## Table: substitution energy, change in volume per atom and distance to the site's neighbours for mercury-doped crystals

Below are calculated substitution energy, change in volume per atom and distance to the site's neighbours for 13 mercury-doped crystals. The method throughout is SevenNet-0, and the code is SevenNet.

| crystal | crystal structure | defect | substitution energy (eV) | change in volume (%) | mean distance to neighbours (Å) |
|---|---|---|---|---|---|
| Li2TaNbO6 | R3 | Hg-doped, cell of 40 atoms | 4.461 | 3.57 | 2.48 |
| Al3GaInN5 | R3m | Hg-doped, cell of 40 atoms | 2.809 | -0.02 | 2.18 |
| AlGaInN3 | P3m1 | Hg-doped, cell of 36 atoms | 2.779 | 0.21 | 2.22 |
| Ga2SeS2 | I4_1md | Hg-doped, cell of 30 atoms | 1.630 | 2.46 | 2.63 |
| AlGaAg2Se4 | I-4 | Hg-doped, cell of 32 atoms | 1.359 | 1.50 | 2.67 |
| GaAlP2 | P-4m2 | Hg-doped, cell of 32 atoms | 1.351 | 1.39 | 2.54 |
| GaAlAs2 | Cm | Hg-doped, cell of 36 atoms | 1.020 | 1.32 | 2.63 |
| TiNbAl12W2 | I4/mmm | Hg-doped, cell of 32 atoms | 0.987 | 1.46 | 2.88 |
| Cd4TeSe2S | P3m1 | Hg-doped, cell of 32 atoms | 0.915 | 0.23 | 2.69 |
| PbTe | rock salt | Hg-doped, cell of 32 atoms | 0.897 | -0.83 | 3.25 |
| ZnCdSi2P4 | I-4 | Hg-doped, cell of 40 atoms | 0.524 | -0.04 | 2.57 |
| Ga4In2Sb5P | Pm | Hg-doped, cell of 24 atoms | 0.309 | -0.51 | 2.79 |
| InAgS2 | I-42d | Hg-doped, cell of 32 atoms | 0.150 | 1.15 | 2.64 |

The highest substitution energy belongs to Hg-doped Li2TaNbO6, with 4.461 eV, and the lowest substitution energy to Hg-doped InAgS2, with 0.150 eV. Where the substitution energy is higher, the distance to the site's neighbours is usually smaller. An exception to watch for is Hg-doped AlGaAg2Se4. Its substitution energy of 1.359 eV is above the 0.524 eV of Hg-doped ZnCdSi2P4, and still its distance to the site's neighbours (2.67 Å) is larger than that of Hg-doped ZnCdSi2P4 (2.57 Å). A further exception comes from comparing Hg-doped TiNbAl12W2 with Hg-doped InAgS2. For substitution energy, Hg-doped TiNbAl12W2 reaches 0.987 eV and Hg-doped InAgS2 reaches 0.150 eV, so the substitution energy of Hg-doped TiNbAl12W2 is higher. Even so, the distance to the site's neighbours of Hg-doped TiNbAl12W2 (2.88 Å) is larger than that of Hg-doped InAgS2 (2.64 Å). We treat the defects as neutral, and the defect energies are given for exchange of atoms with the pure elements.